Calculated change in volume per atom, distance to the site's neighbours and maximum gap near the Fermi level for indium-doped crystals

For 7 indium-doped crystals I calculated the change in volume per atom, distance to the site's neighbours and maximum gap near the Fermi level with r2SCAN in VASP 6.6.1. The results are in the table that follows.

```
crystal     crystal structure                      defect  change in volume (%)  mean distance to neighbours (Å)  max. gap near the Fermi level (eV)
Li4Zn4As3P              P-43m  In-doped, cell of 24 atoms                 4.471                           2.6728                                 1.0
MgCd3Se2S2               Cmm2  In-doped, cell of 32 atoms                 1.807                           2.6071                                 1.5
ZnSnO3                    R3c  In-doped, cell of 40 atoms                 2.544                           2.0992                                 1.7
AlAs              zinc blende  In-doped, cell of 32 atoms                 1.329                           2.6094                                 1.8
Si5SnC6                    Cm  In-doped, cell of 36 atoms                 2.551                           2.1811                                 2.4
GaAl3N4                Pmc2_1  In-doped, cell of 32 atoms                 2.756                           2.0976                                 3.6
Si5GeN8                    Pm  In-doped, cell of 28 atoms                 4.869                           2.0223                                 4.0
```

Maximum gap near the Fermi level and distance to the site's neighbours broadly move in opposite directions. Most crystals with a larger maximum gap near the Fermi level have a smaller distance to the site's neighbours. Not every crystal fits. Compared with In-doped MgCd3Se2S2, In-doped AlAs has a larger maximum gap near the Fermi level (1.8 eV versus 1.5 eV) but a larger distance to the site's neighbours (2.6094 Å versus 2.6071 Å).